The table lists minimum optical phonon frequency and density for 7 crystals of space group I4_1md, all calculated at the MACE-MPA-0+D3(BJ) level with MACE 0.3.16.

| crystal | min. optical phonon at Γ (cm⁻¹) | density (g/cm³) |
|---|---|---|
| Bi2TeS2 | -36.83 | 6.4 |
| As2TeS2 | -30.46 | 4.3 |
| LuAgSeO | -152.77 | 8.7 |
| ScAgSeO | -242.37 | 6.0 |
| YAgSeO | -199.66 | 6.4 |
| SnSiO4 | 121.28 | 5.8 |
| TiSiO4 | 153.79 | 4.2 |

- At 8.7 g/cm³, the density of LuAgSeO is the highest in the set, while TiSiO4 sits at the bottom with 4.2 g/cm³.
- Sorting by minimum optical phonon frequency puts the crystals roughly, but not strictly, in order of falling density.
- Compare LuAgSeO with ScAgSeO. The minimum optical phonon frequency of LuAgSeO is -152.77 cm⁻¹, that of ScAgSeO -242.37 cm⁻¹, and yet the density of LuAgSeO (8.7 g/cm³) is higher than that of ScAgSeO (6.0 g/cm³).
- Splitting the table, the 3 crystals that contain selenium give a mean density of 7.0 g/cm³, and the remaining ones 5.2 g/cm³.

Phonon table: frequencies listed as negative are imaginary. An imaginary frequency shows that this form of the structure is not stable.